Below are the basal-plane phonon-limited resistivity at 300 K and formation energy of 9 crystals that contain niobium, each obtained from an r2SCAN calculation in the unnamed plane-wave code.

```
crystal            basal-plane phonon-limited resistivity at 300 K (μΩ cm)  formation energy (eV/atom)
NbSi2 (I4/mmm)                                                        11.0                     -0.4204
TaNb2CN2 (P3m1)                                                       16.4                     -1.0124
Nb3Cu2 (I4/mmm)                                                       19.5                      0.0323
TaNb2WC2 (P3m1)                                                       21.1                     -0.5193
HfNbV2N4 (P3m1)                                                       24.8                     -1.3012
Nb2GaC (R-3m)                                                         32.7                     -0.5483
TaNbC2 (P-3m1)                                                        40.5                     -0.3606
Nb4AlSiN2 (P-6m2)                                                     61.9                     -0.7791
TaNbSi2C4 (P3m1)                                                     108.8                     -0.0836
```

No clear relation between the formation energy and the basal-plane phonon-limited resistivity at 300 K is seen in this table. The mean formation energy is -1.0309 eV/atom among the 3 crystals that contain nitrogen and -0.3166 eV/atom among the others. Range of the formation energy: from -1.3012 eV/atom for HfNbV2N4 to 0.0323 eV/atom for Nb3Cu2.

These calculations do not show whether all of these crystals can be made. Some exist only on paper.